**Density, volume per atom and formation energy for crystals of space group Pm: calculated values**

For 10 crystals of space group Pm, the density, volume per atom and formation energy were calculated with PBE, using the unnamed plane-wave code, and are collected in the following table. The mean atomic mass in the table was not calculated but follows from the formula of each crystal.

```
crystal       density (g/cm³)  volume per atom (Å³)  formation energy (eV/atom)  mean atomic mass (u)
CdHg5Te6                7.087                36.726                       −0.21                   157
NaScBi2Sb2              7.148                28.243                       −0.31                   122
In4SbAsP2               5.025                29.655                       −0.17                    90
In2Ag5AuO4              7.103                20.066                       −0.18                    86
AlGa2SbAs2              4.724                25.661                       −0.30                    73
Zn7CdTeSe3S4            4.745                23.248                       −0.68                    66
Ti3PtSi3Ge              6.395                16.085                       −0.45                    62
Ti3NbSi2Ge2             5.773                15.746                       −0.44                    55
La2YScO6                4.993                16.882                       −3.42                    51
HfTi3O8                 3.476                17.919                       −3.11                    38
```

A tendency can be seen for the mean atomic mass to be higher where the formation energy is higher. Against this tendency, In4SbAsP2 has a higher formation energy than CdHg5Te6 (−0.17 eV/atom against −0.21 eV/atom) and still a lower mean atomic mass (90 u against 157 u). For the 3 crystals that contain oxygen, the mean formation energy is −2.24 eV/atom. For the remaining ones, it is −0.37 eV/atom.